### Crystals that contain lutetium: Young's modulus and density

We used VASP 6.6.1 with PBEsol to calculate the Young's modulus and density of 13 crystals that contain lutetium. The table shows the values.

\begin{tabular}{lrr}
\hline
crystal & Young's modulus (GPa) & density (g/cm³) \\
\hline
LuPt3 (Cu3Au type) & 250 & 19.54 \\
LuAuSn (half-Heusler) & 121 & 11.56 \\
LuIn3 (Cu3Au type) & 74 & 9.30 \\
LuPd2Si2 (I4/mmm) & 141 & 9.07 \\
LuAlN2 (P4/mmm) & 393 & 8.59 \\
LuAlIn2O6 (R3) & 200 & 7.53 \\
KLuSn2O6 (P4/mmm) & 224 & 7.05 \\
LuY2B6 (R-3m) & 381 & 6.68 \\
Lu2TaNbSi4O16 (P-4m2) & 273 & 6.40 \\
CsLuF4 (R-3m) & 71 & 6.23 \\
RbLuSe2 (R-3m) & 64 & 6.08 \\
Li2LuBiS4 (C2/m) & 75 & 5.51 \\
LuYP2O8 (I-4m2) & 177 & 5.39 \\
\hline
\end{tabular}

We find no clear link between the density and the Young's modulus here. The Young's modulus is highest for LuAlN2 and lowest for RbLuSe2.